**Band gaps calculated for crystals of space group R3**

The table lists the band gaps of 15 crystals of space group R3, calculated with PBE+D3(BJ) in Quantum ESPRESSO. All calculations start from structures relaxed with PBEsol. Unlike the other columns, the mean atomic mass requires no calculation beyond the formula.

| crystal | mean atomic mass (u) | band gap (eV) |
|---|---|---|
| CaZn5O6 | 38.58 | 1.27 |
| Al3InO6 | 29.18 | 3.73 |
| ZnCdGe2O6 | 41.90 | 2.01 |
| MgCdSn2O6 | 47.01 | 1.80 |
| Al2GaInO6 | 33.45 | 3.28 |
| ZnCdGeSnO6 | 46.51 | 1.57 |
| AlGa3O6 | 33.21 | 3.42 |
| AlIn3O6 | 46.74 | 1.83 |
| AlGaIn2O6 | 42.23 | 2.22 |
| Si3Ge3N8 | 29.59 | 2.96 |
| MgZn5O6 | 37.27 | 1.23 |
| Al3GaO6 | 24.67 | 4.89 |
| AlGa2InO6 | 37.72 | 2.76 |
| ZnCdSn2O6 | 51.12 | 1.30 |
| Cd2GeSnO6 | 51.22 | 0.97 |

- As a tendency, the band gap is smaller for the crystals with a higher mean atomic mass.
- AlIn3O6 and MgZn5O6 run against this tendency. The mean atomic mass is 46.74 u for AlIn3O6 and 37.27 u for MgZn5O6, but the band gap of AlIn3O6, 1.83 eV, is larger than that of MgZn5O6, 1.23 eV.
- Averaged over the 7 crystals that contain aluminium, the band gap is 3.16 eV, compared with 1.64 eV for the rest.

These calculations do not show whether all of these crystals can be made, and some exist only on paper.